Reading a table of maximum atomic spin moment and gap between filled and empty levels for point defects in crystals that contain yttrium

Each row of the table is one of 15 point defects in crystals that contain yttrium, and the columns give the maximum atomic spin moment and gap between filled and empty levels. These values were obtained by calculation with mBJ in VASP. Before these calculations, the crystal structures had been relaxed with a different method, r2SCAN.

```
crystal   crystal structure                                      defect  max. spin moment of an atom (μB)  gap between filled and empty levels (eV)
Y3AlN4                P-43m                 N vacancy, cell of 31 atoms                             0.053                                      0.73
LaYP2O8               I-4m2                                      25% Ge                             0.167                                      0.00
YClO                 P4/nmm                  Ba-doped, cell of 24 atoms                             0.194                                      0.00
YScInN3                P3m1                  Pb-doped, cell of 24 atoms                             0.213                                      0.00
LuYTa2O8                 C2           Ta interstitial, cell of 25 atoms                             0.299                                      0.95
YInN2                  Cmmm                                     6.25% C                             0.325                                      0.81
YAsO4                I4_1/a                  Hf-doped, cell of 24 atoms                             0.332                                      1.92
Y2ScInN4                 Cm                                      25% Ba                             0.438                                      0.64
YAl3O6                   R3                                    16.7% Ge                             0.455                                      0.95
LaYNb2O8                 C2  Nb vacancy (site 2 of 2), cell of 23 atoms                             0.463                                      1.89
YSc2N3                 C2/m  Sc vacancy (site 1 of 2), cell of 23 atoms                             0.515                                      0.00
Y2TaNbO8                 P2                                     12.5% N                             0.540                                      2.25
YTaO4                  P2/c          Y-on-Ta antisite, cell of 24 atoms                             0.707                                      2.59
LaYH6O6                 P-6   H vacancy (site 2 of 2), cell of 27 atoms                             0.765                                      3.90
YNbO4                  P2/c                  Mo-doped, cell of 24 atoms                             0.810                                      1.30
```

The largest maximum atomic spin moment belongs to Mo-doped YNbO4 (0.810 μB), the smallest to the N vacancy in Y3AlN4 (0.053 μB). As a rough rule, crystals with a larger maximum atomic spin moment also tend to have a larger gap between filled and empty levels. The Sc vacancy in YSc2N3 and the Ta interstitial in LuYTa2O8 run against this tendency. The Sc vacancy in YSc2N3 has the larger maximum atomic spin moment of the two (0.515 μB and 0.299 μB), while its gap between filled and empty levels is smaller (0.00 eV and 0.95 eV). Averaged over the 3 crystals that contain niobium, the maximum atomic spin moment is 0.604 μB, compared with 0.372 μB for the remaining crystals.